For 14 crystals of space group Pmm2, the table gives the maximum zone-centre phonon frequency without LO shift, mean nearest-neighbour distance and shear modulus, all calculated in MACE at the MACE-MPA-0 level.

| crystal | max. phonon at Γ, no LO shift (cm⁻¹) | mean nearest-neighbour distance (Å) | shear modulus (GPa) |
|---|---|---|---|
| Ca2ScNbO6 | 763.84 | 2.03 | 35.4 |
| HfTi2Pb3O9 | 719.49 | 2.04 | 21.3 |
| BaCaZr2O6 | 730.95 | 2.19 | 58.1 |
| YCuSO | 410.57 | 2.19 | 32.4 |
| Si11Ge | 417.70 | 2.37 | 48.2 |
| FeCoNi6 | 276.43 | 2.48 | 96.0 |
| TaCo5CuRu | 228.59 | 2.53 | 86.5 |
| Mg6Te2SeS3 | 340.53 | 2.57 | 17.1 |
| MgCd2HgSe4 | 253.71 | 2.65 | 13.9 |
| In3Cu3Sb2 | 182.65 | 2.68 | 12.3 |
| MnFe2CoPd8 | 208.05 | 2.70 | 72.8 |
| TaPt2Mo | 168.87 | 2.76 | 97.0 |
| Nb2WMo | 259.56 | 2.77 | 80.7 |
| In3Au3Sb2 | 154.78 | 2.79 | 8.0 |

For this set, the shear modulus and the maximum zone-centre phonon frequency without LO shift look largely unrelated. The shear modulus ranges from 8.0 GPa for In3Au3Sb2 up to 97.0 GPa for TaPt2Mo.